Gap between filled and empty levels and maximum shift of a host atom of sulfur vacancies in crystals that contain sulfur

The table lists the gap between filled and empty levels and maximum shift of a host atom of 7 sulfur vacancies in crystals that contain sulfur, calculated with PBEsol in VASP.

```
crystal    crystal structure                                     defect  gap between filled and empty levels (eV)  max. shift of a host atom (Å)
PbS                rock salt                S vacancy, cell of 31 atoms                                      0.00                           0.07
HfTiSO                  P3m1                S vacancy, cell of 35 atoms                                      0.00                           0.07
Cd3HgS4                 P3m1  S vacancy (site 3 of 4), cell of 31 atoms                                      0.96                           0.73
Sn4Se3S5                  Cm  S vacancy (site 2 of 4), cell of 23 atoms                                      0.00                           0.56
MgZn3S4                 P3m1  S vacancy (site 1 of 4), cell of 31 atoms                                      1.67                           0.64
CdPb2SeS2              P-3m1                S vacancy, cell of 23 atoms                                      0.05                           0.18
PbS2                  I4/mcm                S vacancy, cell of 23 atoms                                      0.00                           0.19
```

A larger maximum shift of a host atom mostly goes with a larger gap between filled and empty levels in this table. The tendency does not hold for the S vacancy in Sn4Se3S5 and the S vacancy in CdPb2SeS2: the S vacancy in Sn4Se3S5 has the larger maximum shift of a host atom, 0.56 Å against 0.18 Å, but a smaller gap between filled and empty levels, 0.00 eV against 0.05 eV. A mean maximum shift of a host atom of 0.15 Å is found for the 3 crystals that contain lead, and one of 0.50 Å for the others.